### C-axis product of resistivity and mean free path and volume per atom for crystals of two elements

For 7 crystals of two elements I ran r2SCAN calculations in the unnamed plane-wave code. The table shows the resulting c-axis product of resistivity and mean free path and volume per atom. The mean atomic mass column comes straight from the chemical formula, not from the calculations.

| crystal | structure | c-axis product of resistivity and mean free path (×10⁻¹⁶ Ω m²) | mean atomic mass (u) | volume per atom (Å³) |
|---|---|---|---|---|
| In3Pd2 | P-3m1 | 19.57 | 111.46 | 20.0 |
| TaAs | P-62m | 36.09 | 127.94 | 19.9 |
| SrZn5 | P6/mmm | 11.07 | 69.09 | 18.2 |
| AgAu3 | I4/mmm | 9.26 | 174.69 | 17.5 |
| Ag3Ir | P-6m2 | 16.85 | 128.96 | 16.2 |
| Ag2O | CdI2 type | 11.44 | 77.25 | 14.2 |
| AlCu3 | I4/mmm | 7.29 | 54.41 | 12.1 |

TaAs has the largest c-axis product of resistivity and mean free path in the table at 36.09 ×10⁻¹⁶ Ω m², and AlCu3 has the smallest c-axis product of resistivity and mean free path at 7.29 ×10⁻¹⁶ Ω m². In general, the volume per atom and the c-axis product of resistivity and mean free path go up together here. Where the volume per atom is larger, the c-axis product of resistivity and mean free path tends to be larger too. It doesn't hold for every pair. For SrZn5 I get a volume per atom of 18.2 Å³ and a c-axis product of resistivity and mean free path of 11.07 ×10⁻¹⁶ Ω m², for Ag3Ir a volume per atom of 16.2 Å³ and a c-axis product of resistivity and mean free path of 16.85 ×10⁻¹⁶ Ω m², so SrZn5 has the larger volume per atom but its c-axis product of resistivity and mean free path is smaller. I find almost equal volume per atom values for In3Pd2 and TaAs, 20.0 Å³ and 19.9 Å³, but a clear gap in the c-axis product of resistivity and mean free path, 19.57 ×10⁻¹⁶ Ω m² against 36.09 ×10⁻¹⁶ Ω m².